This table contains 14 point defects in crystals that contain platinum together with their maximum shift of a host atom and defect formation energy. None of the values were taken from elsewhere, since I calculated all of them with r2SCAN in the unnamed plane-wave code.

| crystal | crystal structure | defect | max. shift of a host atom (Å) | defect formation energy (eV) |
|---|---|---|---|---|
| ThPt2 | cubic Laves | Th-on-Pt antisite, cell of 24 atoms | 0.179 | 5.8 |
| YPtBi | half-Heusler | Pt-on-Y antisite, cell of 24 atoms | 0.086 | 4.9 |
| Hf2AlPt2Sb | I-42d | Hf vacancy, cell of 23 atoms | 0.135 | 4.5 |
| Hf2InPt2Sb | I-42d | In vacancy, cell of 23 atoms | 0.086 | 4.0 |
| NbPt2Si3 | Pmc2_1 | Si vacancy (next to 1 Nb, 5 Pt and 2 Si), cell of 23 atoms | 0.095 | 2.7 |
| FeNi6Pt | Fm-3m | Pt vacancy, cell of 31 atoms | 0.045 | 2.5 |
| CoNiPt2Si4 | Pm | Si vacancy (site 2 of 4), cell of 31 atoms | 0.116 | 2.4 |
| MnPt7 | Fm-3m | Mn vacancy, cell of 31 atoms | 0.029 | 2.4 |
| MnPt5P | P4/mmm | P interstitial, cell of 29 atoms | 0.285 | 2.1 |
| PtSn3SeS7 | R3m | S vacancy (site 3 of 3), cell of 23 atoms | 0.611 | 2.0 |
| SrGa2NiPt | P4/nmm | Ga vacancy (4-fold site), cell of 29 atoms | 0.084 | 1.6 |
| FeNi4Pd2Pt | P4mm | Pd vacancy, cell of 31 atoms | 0.134 | 1.3 |
| Pd2Pt | P-3m1 | Pd vacancy (next to 9 Pd and 3 Pt), cell of 23 atoms | 0.066 | 1.0 |
| GdPtBi | half-Heusler | O interstitial, cell of 25 atoms | 0.506 | −1.7 |

I could not find any clear relation between the maximum shift of a host atom and the defect formation energy in this table. The Hf vacancy in Hf2AlPt2Sb and the Pd vacancy in FeNi4Pd2Pt have nearly the same maximum shift of a host atom (0.135 Å and 0.134 Å), but their defect formation energies are clearly different, at 4.5 eV and 1.3 eV. I found the highest defect formation energy for the Th-on-Pt antisite in ThPt2, at 5.8 eV, while the lowest belongs to the O interstitial in GdPtBi, at −1.7 eV.

All defects I considered are neutral. Their energies refer to atoms exchanged with the pure elements.